### Bulk modulus, density and maximum zone-centre phonon frequency without LO shift of crystals that contain antimony

We calculated the bulk modulus, density and maximum zone-centre phonon frequency without LO shift of 10 crystals that contain antimony. The method was PBE+D4, and the program was CP2K 2026.2. The mean atomic mass comes from the formula alone, not from the calculations.

```
crystal	structure	mean atomic mass (u)	bulk modulus (GPa)	density (g/cm³)	max. phonon at Γ, no LO shift (cm⁻¹)
In2SbP	P-4m2	96	51.01	5.2	278.07
Al4BiSb3	P-4m2	85	51.33	4.7	335.45
Bi2Sb2Te3Se3	Pm	128	39.40	7.0	178.46
Al2SbAs	P3m1	63	60.85	4.0	360.18
AlGaSbAs	R3m	73	58.67	4.7	362.82
AlIn2Sb2N	P3m1	86	53.74	5.5	663.95
InSbSe3	R3m	95	38.78	6.1	207.33
K3SbTe4	I-43m	94	14.29	4.2	176.94
InSb	zinc blende	118	42.04	5.6	175.29
Al3BSb2As2	Amm2	61	69.55	4.3	499.00
```

In most cases, a crystal with a higher bulk modulus also has a higher maximum zone-centre phonon frequency without LO shift. This is a tendency, not a law. Among the departures from this tendency is Al2SbAs. Its bulk modulus of 60.85 GPa exceeds the 53.74 GPa of AlIn2Sb2N, whereas its maximum zone-centre phonon frequency without LO shift (360.18 cm⁻¹) is lower than the 663.95 cm⁻¹ found for AlIn2Sb2N. Group the crystals that contain aluminium. There are 5 of them, with a mean maximum zone-centre phonon frequency without LO shift of 444.28 cm⁻¹. The others average 203.22 cm⁻¹.